Results for phosphorus vacancies: outward shift of the neighbours, maximum shift of a host atom and defect formation energy

We calculated the outward shift of the neighbours, maximum shift of a host atom and defect formation energy of 11 phosphorus vacancies. The calculations used PET-OMat-S and were run in UPET 0.3.1.

| crystal | crystal structure | defect | mean outward shift of neighbours (Å) | max. shift of a host atom (Å) | defect formation energy (eV) |
|---|---|---|---|---|---|
| SiP2 | Pa-3 | P vacancy, cell of 23 atoms | 0.052 | 0.18 | 1.7 |
| In3SbP2 | C222 | P vacancy (site 2 of 3), cell of 23 atoms | -0.233 | 0.55 | 1.8 |
| Ga2SbP | P3m1 | P vacancy, cell of 35 atoms | -0.597 | 2.53 | 1.9 |
| AlIn5P6 | P3m1 | P vacancy (site 1 of 6), cell of 35 atoms | -0.182 | 0.20 | 2.1 |
| PtP2 | Pa-3 | P vacancy, cell of 23 atoms | -0.014 | 0.19 | 2.1 |
| Na3P | P6_3/mmc | P vacancy, cell of 23 atoms | 0.072 | 0.27 | 2.2 |
| Zr2As3P | Pm | P vacancy (7-fold site), cell of 23 atoms | 0.028 | 0.14 | 2.3 |
| Cr2WP3 | P-6m2 | P vacancy (next to 6 Cr), cell of 23 atoms | 0.044 | 0.10 | 2.5 |
| AlGa3P4 | Amm2 | P vacancy (next to 1 Al and 3 Ga), cell of 31 atoms | -0.133 | 0.21 | 3.3 |
| Al3GaAsP3 | Cm | P vacancy (next to 2 Al and 2 Ga), −1% biaxial strain in the (001) plane, cell of 31 atoms | -0.189 | 0.28 | 3.3 |
| Al3GaP4 | Amm2 | P vacancy (next to 4 Al), cell of 31 atoms | -0.096 | 0.16 | 3.8 |

Of all crystals in the table, the P vacancy in Ga2SbP has the largest maximum shift of a host atom and the P vacancy in Cr2WP3 the smallest. In general, a larger outward shift of the neighbours goes with a smaller maximum shift of a host atom. The P vacancy in Na3P and the P vacancy in Al3GaP4 break the tendency. With 0.072 Å, the P vacancy in Na3P has a larger outward shift of the neighbours than the P vacancy in Al3GaP4, which has -0.096 Å. Yet the maximum shift of a host atom of the P vacancy in Na3P, 0.27 Å, is larger than that of the P vacancy in Al3GaP4, 0.16 Å. All defects here are neutral. The energies refer to exchange of atoms with the pure elements.